## Calculated density, Poisson's ratio and shear modulus for crystals of space group P4/mmm

The table lists the density, Poisson's ratio and shear modulus of 9 crystals of space group P4/mmm, calculated with r2SCAN in VASP.

```
crystal,density (g/cm³),Poisson's ratio,shear modulus (GPa)
PdPt,16.57,0.3831,59
AgPt,15.52,0.3855,43
ZrHfCN,10.02,0.1961,199
HfTiN2,9.93,0.2370,184
CdCo2Si,8.65,0.2825,89
ZrMoCN,7.82,0.2530,171
KLaHf2O6,7.65,0.2662,102
MgCd,5.43,0.3929,11
ZrSF2,3.15,0.3035,44
```

Crystals with a higher shear modulus mostly have a lower Poisson's ratio. PdPt runs against this: its shear modulus is higher than that of ZrSF2 (59 GPa against 44 GPa), but its Poisson's ratio is higher (0.3831 against 0.3035). The highest shear modulus belongs to ZrHfCN, the lowest to MgCd.